The table below lists the volume per atom and density of 19 crystals of space group Pnma, as calculated with SevenNet-0 in SevenNet 0.13.0. The mean atomic mass is taken from the chemical formula and does not depend on the calculations.

```
crystal  mean atomic mass (u)  volume per atom (Å³)  density (g/cm³)
LiMgPO4                 18.03                 10.39            2.882
SrH2                    29.88                 14.94            3.320
SrCO3                   29.53                 13.50            3.631
Al2O3                   20.39                  8.41            4.029
SnS                     75.38                 25.65            4.881
Nb2P5                   48.67                 16.08            5.026
Ti2O3                   28.75                  9.19            5.192
YTiO3                   36.95                 11.76            5.218
ZrSi                    59.65                 17.81            5.561
CrAs                    63.46                 16.02            6.576
ZrRuSi                  73.46                 16.38            7.449
NbMnP                   59.61                 13.24            7.478
Co2Si                   48.65                 10.67            7.574
Co2P                    49.61                 10.65            7.737
Fe3C                    44.89                  9.48            7.858
MoGe2                   80.40                 16.13            8.277
Co2Ge                   63.50                 11.71            9.004
HfMoSi                 100.84                 16.68           10.042
HfPbO3                  86.74                 14.14           10.187
```

Looking at the volume per atom column, SnS stands at the top with 25.65 Å³, whereas Al2O3, at 8.41 Å³, has the smallest volume per atom of the table. As a broad tendency, the crystals with a higher mean atomic mass are also the ones with a larger volume per atom, though not in every case. The comparison between HfPbO3 and ZrSi departs from this pattern, since HfPbO3 has the higher mean atomic mass, 86.74 u against 59.65 u, while its volume per atom is smaller, 14.14 Å³ against 17.81 Å³. A mean volume per atom of 11.23 Å³ is found for the 6 crystals that contain oxygen, and one of 15.03 Å³ for the remaining crystals.